**Band gap and effective hole mass for a set of crystals that contain nitrogen**

For 16 crystals that contain nitrogen, band gap and effective hole mass were computed at the LDA level using VASP and are summarized in the table. Crystal structures were relaxed beforehand with r2SCAN.

```
crystal        structure  band gap (eV)  hole mass (mₑ)
YGaIn2N4              Pm            0.6           1.952
Zr3Si3N8              R3            2.3           1.761
Si3Sn3N8              R3            1.5           1.687
Mg2ZnC3N6           C2/m            2.8           0.989
MgZn2C3N6           C2/m            2.3           0.856
GaAlN2              P3m1            2.6           0.678
Sc8Al2GaInN12        P-1            0.6           0.677
ZnSiN2               R3m            0.8           0.638
ScGa5N6             P3m1            2.1           0.560
Y3Sc2InN6           P3m1            0.4           0.422
InAlN2                Cm            1.2           0.402
InAlN2              P3m1            0.4           0.402
Sc2AlN3             Immm            0.3           0.392
B2PN                 R3m            0.3           0.305
Y5Sc3In4N12        I-4m2            0.4           0.305
ScIn5N6             P3m1            0.3           0.211
```

A larger band gap is mostly accompanied by a larger effective hole mass. Compared with YGaIn2N4, GaAlN2 has a larger band gap (2.6 eV against 0.6 eV), while its effective hole mass is smaller (0.678 mₑ against 1.952 mₑ).

Another exception concerns InAlN2 (Cm) and Sc8Al2GaInN12. Although InAlN2 (Cm) has the larger band gap of the two (1.2 eV against 0.6 eV), the effective hole mass of InAlN2 (Cm) is smaller (0.402 mₑ against 0.677 mₑ). The effective hole mass ranges from 0.211 mₑ for ScIn5N6 to 1.952 mₑ for YGaIn2N4. For the subset of 3 crystals that contain silicon, the mean effective hole mass is 1.362 mₑ. For the remaining crystals it is 0.627 mₑ.